## Films with (11-20) faces that contain carbon: ionisation energy and minimum direct gap

We ran PBE calculations in VASP on 7 films with (11-20) faces that contain carbon, and what you see in the table are the resulting ionisation energy and minimum direct gap. One thing to keep in mind: the structures were relaxed beforehand with a different method, PBEsol.

```
crystal         crystal structure             film  ionisation energy (eV)  minimum direct gap (eV)
Sc2CS(11-20)                 P3m1            5.6 Å                   3.503                      1.0
AlInTeC(11-20)                R3m            7.1 Å                   4.582                      0.6
Ge3C(11-20)                   R3m            3.6 Å                   4.619                      0.8
SnC(11-20)               wurtzite  7.1 Å, H-capped                   4.778                      2.6
Si3Ge2C(11-20)               P3m1            3.6 Å                   4.880                      0.7
Al2CS(11-20)                 P3m1            6.9 Å                   4.885                      1.6
In2CS(11-20)                 P3m1            7.6 Å                   4.899                      0.6
```

For ionisation energy, the two ends are In2CS(11-20) at 4.899 eV and Sc2CS(11-20) at 3.503 eV. So here the ionisation energy doesn't follow the minimum direct gap in any obvious way.